### Crystals of space group C2/m: longitudinal speed of sound, Debye temperature, Poisson's ratio and volume per atom

The table lists the longitudinal speed of sound, Debye temperature, Poisson's ratio and volume per atom of 16 crystals of space group C2/m, calculated with PET-OMAD-S in UPET 0.3.1.

```
crystal,longitudinal speed of sound (km/s),elastic Debye temperature (K),Poisson's ratio,volume per atom (Å³)
Ta2Nb2V3N7,6.46,512.3,0.3265,9.73
NbVC2,8.36,727.8,0.2659,9.92
Ti6C5,9.00,826.4,0.1890,10.87
ZrTa3C4,6.27,521.3,0.2673,11.30
YSc2AlN4,8.66,757.3,0.2246,11.33
Ti2SiGe,5.66,356.4,0.3652,14.87
WMo6,5.80,385.6,0.3375,15.39
Au3Pd2Ir,3.91,235.0,0.3751,15.57
TiNb2Al9,7.32,597.3,0.1855,15.64
TaAs2,4.89,361.7,0.2409,17.71
Ge3SnS4,4.59,305.6,0.2867,20.20
Si,8.03,553.2,0.2558,20.82
BaSr3Li4P4,5.02,358.7,0.1999,22.36
Sr3Zn6Sb2As4,3.99,253.9,0.2853,23.29
NaTlSb2S4,3.49,219.4,0.2877,23.88
Cd3SnTe2Se2,3.47,207.7,0.3049,25.50
```

A higher longitudinal speed of sound mostly goes with a higher Debye temperature in this table. Ti2SiGe goes against this tendency. Its longitudinal speed of sound is higher than that of TaAs2 (5.66 km/s against 4.89 km/s), yet its Debye temperature, 356.4 K, is lower than the 361.7 K of TaAs2.